Calculated net spin moments per atom of crystals that contain manganese

For this exercise I calculated the net spin moments per atom of 6 crystals that contain manganese with r2SCAN, running VASP, and collected the results in the table below. For the structures themselves I relied on a prior relaxation with PBE+U. The formula alone fixes the mean atomic mass, so this column does not depend on the calculations.

```
crystal      structure  net moment per atom (μB)  mean atomic mass (u)
Na2Mn2O3F2        C2/m                      0.89                  26.9
MgMn4O9           P4/n                      0.86                  27.7
Mn3CrO8         P6_3mc                      0.92                  28.7
Sr2MnZn2F12        P-1                      0.18                  34.6
BaMnCoF7            C2                      0.00                  38.4
RbHfMnF7          Cmcm                      0.50                  45.2
```

Of all entries, Mn3CrO8 has the largest net spin moment per atom, at 0.92 μB, and BaMnCoF7 the smallest, at 0.00 μB. On the whole, mean atomic mass falls as net spin moment per atom rises in this table, though not in every case. Compare Mn3CrO8 with Na2Mn2O3F2: with net spin moment per atom values of 0.92 μB and 0.89 μB, the net spin moment per atom of Mn3CrO8 is larger. Its mean atomic mass, however, is higher, at 28.7 u against 26.9 u. The 3 crystals that contain oxygen have a mean net spin moment per atom of 0.89 μB. For the others the mean is 0.23 μB.